**Debye temperature, longitudinal speed of sound, Young's modulus and volume per atom across a set of crystals that contain ruthenium**

Each row of the table belongs to one of 9 crystals that contain ruthenium and gives Debye temperature, longitudinal speed of sound, Young's modulus and volume per atom, calculated with PET-OMat-S in UPET.

```
crystal,structure,elastic Debye temperature (K),longitudinal speed of sound (km/s),Young's modulus (GPa),volume per atom (Å³)
FeRuSb4,P2_12_12,339,4.75,167,21.0
Hf3Ru3BiP2,P-6,297,4.49,167,16.9
Ti2TaRu4W,P4/mmm,256,4.92,118,15.1
AlRu2Mo,Heusler,383,5.94,198,14.2
Al4RhRu3,Im-3m,496,6.45,256,13.5
CuRu3,Pmm2,441,5.97,294,13.4
MnRu3,P4/mmm,479,5.19,297,13.2
Ni5Ru3Si2Ge2,P3m1,355,5.53,148,12.3
CoCuRu,Imm2,414,5.30,217,12.1
```

On the whole, the crystals with a higher Debye temperature are also those with a higher Young's modulus, with some exceptions. Compare Ni5Ru3Si2Ge2 with Hf3Ru3BiP2: Ni5Ru3Si2Ge2 has the higher Debye temperature, 355 K against 297 K, and still its Young's modulus (148 GPa) is lower than that of Hf3Ru3BiP2 (167 GPa). The Young's modulus is highest for MnRu3 (297 GPa) and lowest for Ti2TaRu4W (118 GPa).